### Point defects in crystals that contain carbon: gap between filled and empty levels and maximum atomic spin moment

Each of the 16 point defects in crystals that contain carbon in the table was calculated with HSE06@PBE in GPAW 26.7.0, and the rows give the resulting gap between filled and empty levels and maximum atomic spin moment. The geometries come from a prior relaxation with PBE, a method other than the one used for the properties.

| crystal | crystal structure | defect | gap between filled and empty levels (eV) | max. spin moment of an atom (μB) |
|---|---|---|---|---|
| SiSnC2 | P3m1 | 16.7% Bi | 0.92 | 0.239 |
| Si5SnC6 | P3m1 | C interstitial, cell of 37 atoms | 1.15 | 0.243 |
| MgC2 | I4/mmm | B-doped, cell of 24 atoms | 1.25 | 0.127 |
| SiCO4 | C222_1 | 12.5% N | 2.89 | 0.295 |
| SiC | P6_3mc | C interstitial, cell of 73 atoms | 0.99 | 0.219 |
| ZrSiC2 | P3m1 | La-doped, cell of 32 atoms | 0.62 | 0.178 |
| GeC7 | P-43m | H interstitial, cell of 65 atoms | 1.64 | 0.233 |
| NaLiC2 | Imm2 | Be-doped, cell of 32 atoms | 0.61 | 0.067 |
| Si4SnC5 | R3m | C interstitial, cell of 31 atoms | 1.13 | 0.234 |
| LiC | Immm | B-doped, −1.5% biaxial strain in the (100) plane, cell of 32 atoms | 1.81 | 0.138 |
| MgCO3 | R-3c | Li interstitial, cell of 41 atoms | 2.95 | 0.244 |
| Si2CO6 | C2 | H interstitial, cell of 37 atoms | 3.66 | 0.275 |
| C | diamond | C interstitial, cell of 33 atoms | 2.26 | 0.284 |
| GeC | wurtzite | H interstitial, cell of 49 atoms | 0.77 | 0.162 |
| MgCdC2O6 | R-3 | Al-doped, cell of 40 atoms | 0.79 | 0.144 |
| Mg2Se3C2O3 | C2 | F-doped, cell of 30 atoms | 1.96 | 0.267 |

The gap between filled and empty levels and the maximum atomic spin moment move mostly in the same direction: a larger gap between filled and empty levels usually goes with a larger maximum atomic spin moment. Compare B-doped LiC with SiSnC2 with 16.7% Bi: although B-doped LiC has the larger gap between filled and empty levels, 1.81 eV as opposed to 0.92 eV, its maximum atomic spin moment (0.138 μB) is smaller than that of SiSnC2 with 16.7% Bi (0.239 μB). Although La-doped ZrSiC2 (0.62 eV) and Be-doped NaLiC2 (0.61 eV) hardly differ in gap between filled and empty levels, the maximum atomic spin moment is 0.178 μB for the first and 0.067 μB for the second. No crystal here exceeds SiCO4 with 12.5% N in maximum atomic spin moment, which reaches 0.295 μB, and none falls below Be-doped NaLiC2, which comes to 0.067 μB.